Using TPSS in VASP, the mean nearest-neighbour distance, density and density of states near the Fermi level were calculated for 13 crystals that contain carbon, and the results are tabulated below. Unlike the other columns, the mean atomic mass comes from the formula alone.

| crystal | mean nearest-neighbour distance (Å) | density (g/cm³) | DOS within 0.2 eV of the Fermi level (states/eV per atom) | mean atomic mass (u) |
|---|---|---|---|---|
| SiC (Cm) | 1.824 | 3.142 | 0.11 | 20.05 |
| Si7C (P-43m) | 2.133 | 2.495 | 0.05 | 26.08 |
| Si5GeC4 (Imm2) | 1.944 | 3.643 | 0.10 | 26.11 |
| Ti4CN3 (Pm-3m) | 2.132 | 5.257 | 0.36 | 30.69 |
| MoSi2C3 (P3m1) | 1.910 | 4.643 | 0.26 | 31.36 |
| Ti3AlC (Pm-3m) | 2.256 | 4.192 | 0.58 | 36.52 |
| ZrVCN (R3m) | 2.164 | 6.541 | 0.45 | 42.05 |
| Zr4CN3 (Pm-3m) | 2.310 | 7.053 | 0.29 | 52.37 |
| TiTaCN (P-6m2) | 2.203 | 9.794 | 0.64 | 63.71 |
| Hf4CN3 (Pm-3m) | 2.277 | 13.504 | 0.26 | 96.00 |
| Ta2W3C2N3 (Pm) | 2.202 | 15.395 | 0.20 | 97.95 |
| ZrHf2AsC (R3m) | 2.466 | 10.047 | 0.53 | 107.03 |
| Ta2C (CdI2 type) | 2.193 | 14.953 | 0.24 | 124.64 |

- Where the mean atomic mass is higher, the mean nearest-neighbour distance is mostly larger too.
- Ta2C and Zr4CN3 run against this: Ta2C has the higher mean atomic mass (124.64 u against 52.37 u), yet its mean nearest-neighbour distance is smaller, 2.193 Å against 2.310 Å.
- The mean nearest-neighbour distance shows no steady trend down the group: Ti4CN3 2.132 Å, Zr4CN3 2.310 Å, Hf4CN3 2.277 Å.

Such calculations cannot confirm that all of these crystals can be made. Some have so far existed only on paper.